The table lists the calculated substitution energy and maximum atomic spin moment of 8 point defects in crystals that contain silicon. All values were obtained with r2SCAN in VASP 6.6.1.

| crystal | crystal structure | defect | substitution energy (eV) | max. spin moment of an atom (μB) |
|---|---|---|---|---|
| CoSi | CsCl type | Mn-doped, cell of 32 atoms | -0.21 | 1.07 |
| Si | Cmcm | Co-doped, cell of 60 atoms | 2.12 | 0.98 |
| SiC | P6_3mc | Nb-doped, cell of 32 atoms | 3.37 | 0.63 |
| Si5GeN8 | Pm | C-doped, cell of 42 atoms | 3.45 | 0.39 |
| CaFe2Si4O12 | C2 | N-doped, cell of 38 atoms | 4.66 | 4.18 |
| Al2SiO5 | P-1 | Ge-doped, cell of 32 atoms | 6.82 | 0.39 |
| Mg2SiO4 | P-3m1 | Sb-doped, cell of 42 atoms | 6.98 | 0.24 |
| Si3N4 | P31c | Au-doped, cell of 28 atoms | 10.31 | 0.37 |

In most cases, a larger maximum atomic spin moment goes with a lower substitution energy. N-doped CaFe2Si4O12 and Co-doped Si depart from this tendency. The maximum atomic spin moment of N-doped CaFe2Si4O12 is larger (4.18 μB against 0.98 μB), but its substitution energy is higher (4.66 eV against 2.12 eV). The substitution energy ranges from -0.21 eV for Mn-doped CoSi to 10.31 eV for Au-doped Si3N4.